Volumes per atom of crystals that contain platinum

Below are the volumes per atom for 9 crystals that contain platinum, calculated with PBEsol as implemented in GPAW. The mean atomic mass does not depend on the calculations at all, as it is fixed by the formula.

```
crystal       structure  mean atomic mass (u)  volume per atom (Å³)
Co9Ni2Pt         P4/mmm                 70.24                  10.9
Cu3AgPt2           Amm2                114.78                  13.6
CuPt3            P4/mmm                162.20                  14.2
Pt2Ge              Pnma                154.26                  15.3
Mn2Cu4PtSnS8       Amm2                 58.40                  18.5
NiPt          CsCl type                126.89                  12.8
Ni2Pt2Si3Ge          Pm                 83.05                  13.8
Fe2CoPt            Pmmm                 91.43                  12.3
PtSeS            P2_1/c                102.04                  21.3
```

Sorting by volume per atom tells little about the mean atomic mass here, as the two do not appear to be related.